# Calculated substitution energy and change in volume per atom for point defects in crystals that contain niobium

For 11 point defects in crystals that contain niobium, the table reports the substitution energy and change in volume per atom, computed at the PBE level in VASP.

```
crystal   crystal structure                                                              defect  substitution energy (eV)  change in volume (%)
ZrNbO4                P-4m2                                           Y-doped, cell of 24 atoms                     -1.49                   1.6
ZrNb3C4                R-3m                                          Hf-doped, cell of 32 atoms                     -0.89                   0.6
Ta2NbN3               P-6m2                                           O-doped, cell of 24 atoms                     -0.64                   0.2
TaNbC2                P-3m1                                          Hf-doped, cell of 32 atoms                     -0.51                   0.7
TaNb3                 Fm-3m                                           V-doped, cell of 32 atoms                      0.22                  -0.8
TaNb2CN2               P3m1                                           B-doped, cell of 24 atoms                      1.33                   0.9
HfNbC2                 Pmmm  Y-doped, +0.8% biaxial strain in the (100) plane, cell of 32 atoms                      1.77                   0.7
TiNbCN                  R3m                                          Mo-doped, cell of 28 atoms                      2.37                   0.4
TaNb3O8                Cmmm                                          Cl-doped, cell of 24 atoms                      2.71                   3.9
ZrNbF6                Fm-3m                                          Ta-doped, cell of 32 atoms                      3.70                  -0.9
LiNbO3                  R3c                                          Pb-doped, cell of 40 atoms                      4.37                   5.4
```

Pb-doped LiNbO3 shows the highest substitution energy in the set, 4.37 eV, while Y-doped ZrNbO4 shows the lowest, -1.49 eV. The change in volume per atom does not follow the substitution energy in any evident way within this set. The defects are neutral, and their energies are for atoms exchanged with the pure elements.